## Data brief: density of states near the Fermi level and Fermi velocity of crystals of two elements

Using rev-vdW-DF2 in CP2K, the density of states near the Fermi level and Fermi velocity were calculated for 7 crystals of two elements, and the results are tabulated below. Structures come from an earlier relaxation with PBEsol. Unlike the other columns, the mean atomic mass comes from the formula alone.

| crystal | structure | DOS within 0.2 eV of the Fermi level (states/eV per atom) | mean atomic mass (u) | mean Fermi velocity (×10⁵ m/s) |
|---|---|---|---|---|
| ReW2 | Fmmm | 0.733 | 185 | 6.85 |
| WMo2 | Fmmm | 0.587 | 125 | 7.37 |
| WMo | Cmmm | 0.552 | 140 | 7.83 |
| TaW2 | Fmmm | 0.443 | 183 | 7.79 |
| AlGe | Cmmm | 0.435 | 50 | 13.87 |
| TaB2 | P6/mmm | 0.334 | 68 | 8.74 |
| LiAl | Fd-3m | 0.166 | 17 | 5.42 |

Where the mean atomic mass is higher, the density of states near the Fermi level is mostly higher too. TaW2 and WMo2 run against this: TaW2 has the higher mean atomic mass (183 u against 125 u), yet its density of states near the Fermi level is lower, 0.443 states/eV per atom against 0.587 states/eV per atom. Of all the entries, ReW2 has the highest density of states near the Fermi level, at 0.733 states/eV per atom. The lowest density of states near the Fermi level, 0.166 states/eV per atom, is found for LiAl.